We calculated onset of strong absorption and refractive index at 193 nm for 9 crystals that contain oxygen with r2SCAN (shifted to the HSE06 gap), using VASP, and put the results in the table below.

| crystal | structure | onset of absorption above 10 per μm (eV) | refractive index at 193 nm |
|---|---|---|---|
| Ta2ZnO6 | P4_2/mnm | 4.94 | 2.559 |
| InGaZnO4 | R3m | 4.60 | 2.050 |
| CaNbVO6 | Cm | 4.17 | 2.622 |
| Ta2MoO8 | Cmm2 | 3.72 | 2.099 |
| V2MoO8 | Cmm2 | 3.49 | 1.736 |
| LaSeO | Cmce | 2.90 | 2.417 |
| W3MoO12 | I4mm | 2.62 | 1.513 |
| Mn3MoO6 | R-3 | 1.44 | 1.895 |
| Ca3SiO | Pm-3m | 0.72 | 1.024 |

The range of refractive index at 193 nm runs from 1.024 for Ca3SiO up to 2.622 for CaNbVO6. Roughly speaking, crystals with a higher onset of strong absorption tend to have a higher refractive index at 193 nm too. It doesn't hold for InGaZnO4 compared with LaSeO. Its onset of strong absorption is higher (4.60 eV against 2.90 eV), yet its refractive index at 193 nm, at 2.050, is lower than that of LaSeO, at 2.417.